### Computed maximum atomic spin moments for crystals that contain cobalt

Using Quantum ESPRESSO with PBEsol, the maximum atomic spin moments were calculated for 10 crystals that contain cobalt, and the results are collected below. The structures used here are those obtained from an earlier relaxation with PBE. Mean atomic mass is included as a quantity fixed by the formula, independent of the calculations.

```
crystal      structure  max. spin moment of an atom (μB)  mean atomic mass (u)
Co3Ni3Ru2        P-4m2                               1.7                    69
Co6AgIr          P-6m2                               1.8                    82
VCo2NiSi2       Pmc2_1                               0.7                    47
FeCo2Pt             Cm                               2.8                    92
Co5CuAg6          P3m1                               1.9                    84
Co3CuAg2          P3m1                               1.8                    76
CoPd             Fd-3m                               2.0                    83
TiCoGe           P-62m                               0.2                    60
Ti3Co3SiGe2        P-6                               0.1                    55
Co3Ir         P6_3/mmc                               1.7                    92
```

The maximum atomic spin moment ranges from 0.1 μB for Ti3Co3SiGe2 to 2.8 μB for FeCo2Pt. In general, the maximum atomic spin moment is larger where the mean atomic mass is higher, although the trend is not strict. The tendency does not hold for Co3Ir compared with CoPd. Although the mean atomic mass of Co3Ir is higher, 92 u as opposed to 83 u, its maximum atomic spin moment of 1.7 μB is smaller than the 2.0 μB of CoPd.